## Computed net spin moments per atom of crystals of three elements

The data cover 14 crystals of three elements. Their net spin moments per atom were computed in VASP 6.6.1 at the PBEsol level. The column with the mean atomic mass comes from the formula alone.

| crystal | mean atomic mass (u) | net moment per atom (μB) |
|---|---|---|
| Nd2MgCu2 (P4/mbm) | 87.98 | 1.5 |
| Cs4MoS4 (P-43m) | 83.98 | 0.2 |
| Nb3NiSe6 (P6_322) | 81.12 | 0.1 |
| Mn3Ge2Sn (P6/mmm) | 71.46 | 0.9 |
| Fe4Ni5Pt (P2/m) | 71.19 | 1.4 |
| MnGa2Co (I4/mmm) | 63.33 | 0.0 |
| CrCdO2 (P2_1/m) | 49.10 | 0.9 |
| Gd2Ti2O7 (Fd-3m) | 47.48 | 1.3 |
| CdCu4O5 (Cm) | 44.66 | 0.1 |
| KCrO2 (R-3m) | 30.77 | 0.8 |
| NaCoF4 (Cmmm) | 26.32 | 0.7 |
| NaTi2O4 (Pnma) | 26.10 | 0.1 |
| MgFeF4 (Cmmm) | 26.02 | 0.7 |
| CrAl2N3 (Pmmn) | 24.66 | 0.4 |

In this table, the mean atomic mass does not follow the net spin moment per atom in any clear way. The largest value of the net spin moment per atom is 1.5 μB, for Nd2MgCu2. The smallest is 0.0 μB, for MnGa2Co.